## Crystals of space group R3m that contain sulfur compared by elastic constant C33 and mean nearest-neighbour distance

Calculations with SevenNet-0+D3(BJ) in SevenNet supplied the elastic constant C33 and mean nearest-neighbour distance shown for the 15 crystals of space group R3m that contain sulfur in this table.

```
crystal      C33 (GPa)  mean nearest-neighbour distance (Å)
MgCdS2           96.36                                 2.46
Zn5Hg2Te6S       78.54                                 2.61
Ga4TeSeS2        27.06                                 2.44
Zn2Cd2SeS3      111.27                                 2.43
Mg2Zn3Cd2S7     111.81                                 2.38
Sb2Te2S          34.29                                 2.90
SbAsTe2S         42.84                                 2.84
BiSbTe2S         60.11                                 2.97
Al4TeSeS2        42.08                                 2.43
Mg2Zn5Te6S       76.07                                 2.60
InS              46.08                                 2.53
Al2SeS           31.34                                 2.37
Bi3SbS6          43.55                                 2.76
Zn5Te2Se2S       97.74                                 2.47
InSbTe2S         55.09                                 2.86
```

The largest mean nearest-neighbour distance in the set belongs to BiSbTe2S (2.97 Å), and the smallest belongs to Al2SeS (2.37 Å). The elastic constant C33 and the mean nearest-neighbour distance show no clear relation in this table.